# Calculated minimum optical phonon frequency, maximum zone-centre phonon frequency without LO shift and density of crystals of two elements

Using MACE, the minimum optical phonon frequency, maximum zone-centre phonon frequency without LO shift and density were calculated at the MACE-MPA-0 level for 7 crystals of two elements, and the values are summarised in the following table. Unlike the other columns, the mean atomic mass is obtained from the formula rather than from the calculations.

| crystal | structure | min. optical phonon at Γ (cm⁻¹) | max. phonon at Γ, no LO shift (cm⁻¹) | density (g/cm³) | mean atomic mass (u) |
|---|---|---|---|---|---|
| WMo | Cmmm | 156 | 229.2 | 14.67 | 139.9 |
| Fe3Pt | P4/mmm | 123 | 238.6 | 11.52 | 90.7 |
| Ni3Pd2 | R-3m | 70 | 266.1 | 9.99 | 77.8 |
| Al3Pt2 | P-3m1 | 99 | 335.4 | 9.68 | 94.2 |
| NbMo3 | Cu3Au type | 70 | 218.9 | 9.22 | 95.2 |
| FeTe2 | Pa-3 | 83 | 238.0 | 8.47 | 103.7 |
| Li3As | P6_3/mmc | 82 | 413.6 | 2.44 | 23.9 |

Values of the maximum zone-centre phonon frequency without LO shift range from 218.9 cm⁻¹ for NbMo3 to 413.6 cm⁻¹ for Li3As. In general, the maximum zone-centre phonon frequency without LO shift tends to be lower where the mean atomic mass is higher. The comparison of WMo with NbMo3 runs counter to this trend. Although WMo has the higher mean atomic mass of the two (139.9 u against 95.2 u), its maximum zone-centre phonon frequency without LO shift is higher (229.2 cm⁻¹ against 218.9 cm⁻¹). Al3Pt2 and NbMo3 are almost indistinguishable in mean atomic mass (94.2 u against 95.2 u), yet their maximum zone-centre phonon frequency without LO shift differs substantially, being 335.4 cm⁻¹ for Al3Pt2 and 218.9 cm⁻¹ for NbMo3.